This table contains calculated outward shift of the neighbours and defect formation energy for 11 point defects in crystals that contain arsenic. Method: PBE. Code: VASP 6.6.1.

```json
[
  {"crystal": "Ga3SbAs2", "crystal structure": "P3m1", "defect": "Sb-on-As antisite (site 2 of 4), cell of 36 atoms", "mean outward shift of neighbours (Å)": 0.13, "defect formation energy (eV)": 0.41},
  {"crystal": "AlGa2Sb2As", "crystal structure": "Imm2", "defect": "Sb-on-As antisite, cell of 30 atoms", "mean outward shift of neighbours (Å)": 0.15, "defect formation energy (eV)": 0.37},
  {"crystal": "GaInAsN", "crystal structure": "R3m", "defect": "In-on-As antisite, cell of 28 atoms", "mean outward shift of neighbours (Å)": 0.12, "defect formation energy (eV)": 2.17},
  {"crystal": "Ga4SbAs2P", "crystal structure": "Pm", "defect": "Sb-on-As antisite (site 1 of 2), −2.4% biaxial strain in the (001) plane, cell of 32 atoms", "mean outward shift of neighbours (Å)": 0.13, "defect formation energy (eV)": 0.59},
  {"crystal": "Ga3Sb2As", "crystal structure": "P3m1", "defect": "As vacancy, cell of 23 atoms", "mean outward shift of neighbours (Å)": -0.18, "defect formation energy (eV)": 2.41},
  {"crystal": "Al4AsP3", "crystal structure": "Amm2", "defect": "P vacancy (site 1 of 2), cell of 31 atoms", "mean outward shift of neighbours (Å)": -0.14, "defect formation energy (eV)": 4.05},
  {"crystal": "Al2Ga2Sb2AsP", "crystal structure": "Pm", "defect": "Al vacancy (next to 1 As and 3 Sb), cell of 31 atoms", "mean outward shift of neighbours (Å)": -0.38, "defect formation energy (eV)": 1.67},
  {"crystal": "Al4Sb2AsP", "crystal structure": "R3m", "defect": "Al vacancy (next to 1 As and 3 Sb), cell of 31 atoms", "mean outward shift of neighbours (Å)": -0.28, "defect formation energy (eV)": 2.09},
  {"crystal": "Ga4AsPN2", "crystal structure": "P3m1", "defect": "Ga-on-P antisite, cell of 32 atoms", "mean outward shift of neighbours (Å)": 0.06, "defect formation energy (eV)": 1.72},
  {"crystal": "Al2In3Sb2As3", "crystal structure": "R3m", "defect": "In vacancy (next to 3 As and 1 Sb), cell of 29 atoms", "mean outward shift of neighbours (Å)": -0.33, "defect formation energy (eV)": 2.58},
  {"crystal": "YZnAsO", "crystal structure": "P4/nmm", "defect": "Y-on-Zn antisite, cell of 32 atoms", "mean outward shift of neighbours (Å)": 0.13, "defect formation energy (eV)": -0.12}
]
```

The P vacancy in Al4AsP3 has the highest defect formation energy in the table, 4.05 eV. The lowest is that of the Y-on-Zn antisite in YZnAsO, -0.12 eV. The table shows a broad inverse relation between defect formation energy and outward shift of the neighbours: a higher defect formation energy usually accompanies a smaller outward shift of the neighbours. A deviation: the P vacancy in Al4AsP3 has defect formation energy 4.05 eV and outward shift of the neighbours -0.14 Å, while the Al vacancy in Al2Ga2Sb2AsP has defect formation energy 1.67 eV and outward shift of the neighbours -0.38 Å. Although the defect formation energy of the P vacancy in Al4AsP3 is higher, its outward shift of the neighbours is larger. All defects are taken as neutral, and their energies are for atoms exchanged with the pure elements.